For 11 crystals of space group R-3m, the minimum direct gaps given here were computed at the r2SCAN+rVV10 level using VASP 6.6.1. The geometries were taken from an earlier relaxation performed with PBE. Unlike the other columns, the mean atomic mass is obtained from the formula rather than from the calculations.

| crystal | mean atomic mass (u) | minimum direct gap (eV) |
|---|---|---|
| LiScF4 | 21.31 | 6.585 |
| Li4BrCl3 | 26.75 | 5.803 |
| ScAl6InN8 | 27.11 | 2.643 |
| Sc8AlGaN10 | 29.82 | 1.549 |
| Sc4InN5 | 36.47 | 1.811 |
| Sc5In2N7 | 39.46 | 1.384 |
| Y3Sc2N5 | 42.67 | 1.056 |
| SiGe | 50.36 | 0.694 |
| ZnPbS2 | 84.17 | 1.280 |
| CdPb3S4 | 107.78 | 0.969 |
| HgPbS2 | 117.98 | 1.089 |

Taken as a whole, the entries with a higher mean atomic mass show a smaller minimum direct gap in most cases. HgPbS2 and SiGe run counter to this tendency. HgPbS2 has the higher mean atomic mass of the two, 117.98 u against 50.36 u, but a larger minimum direct gap, 1.089 eV against 0.694 eV. Although their mean atomic masses are almost equal, at 26.75 u and 27.11 u, Li4BrCl3 and ScAl6InN8 differ markedly in minimum direct gap: 5.803 eV against 2.643 eV. Among the crystals listed, LiScF4 has the largest minimum direct gap, at 6.585 eV, while SiGe has the smallest, at 0.694 eV.